**Computed volume per atom and density for a set of crystals of two elements**

The table lists the volume per atom and density of 10 crystals of two elements, calculated with PBEsol in VASP 6.6.1. The formula alone determines the mean atomic mass given in the table.

```
crystal,structure,mean atomic mass (u),volume per atom (Å³),density (g/cm³)
Ir2P,antifluorite,138.47,14.17,16.23
HfC,zinc blende,95.25,15.54,10.18
TiRh3,Cu3Au type,89.15,13.71,10.80
Ge2Sn,P6_3/mmc,87.99,21.05,6.94
SnS,rock salt,75.38,23.71,5.28
InCl,Cmcm,75.13,27.39,4.55
Ca3Lu,Cu3Au type,73.80,36.97,3.31
MoP,WC type,63.46,14.15,7.45
Sc2C,antifluorite,33.97,14.53,3.88
ScSi2,P6/mmm,33.71,16.47,3.40
```

- Volume per atom ranges from 13.71 Å³ for TiRh3 to 36.97 Å³ for Ca3Lu.
- On the whole, as volume per atom rises, density falls, with some departures.
- Ge2Sn goes against this: its volume per atom is larger than that of Sc2C (21.05 Å³ against 14.53 Å³), yet its density is higher (6.94 g/cm³ against 3.88 g/cm³).
- Ge2Sn is denser than Sc2C although its volume per atom is larger. The reason is that its atoms are heavier on average: 87.99 u against 33.97 u.
- SnS has a larger volume per atom than ScSi2 (23.71 Å³ against 16.47 Å³), yet a higher density (5.28 g/cm³ against 3.40 g/cm³). This pair is a further exception.
- Why is SnS denser than ScSi2 despite more volume per atom? Its mean atomic mass is higher (75.38 u against 33.71 u), and this accounts for the difference.
- Compare Ir2P and MoP: volume per atom 14.17 Å³ and 14.15 Å³, density 16.23 g/cm³ and 7.45 g/cm³. Similar in one, clearly apart in the other.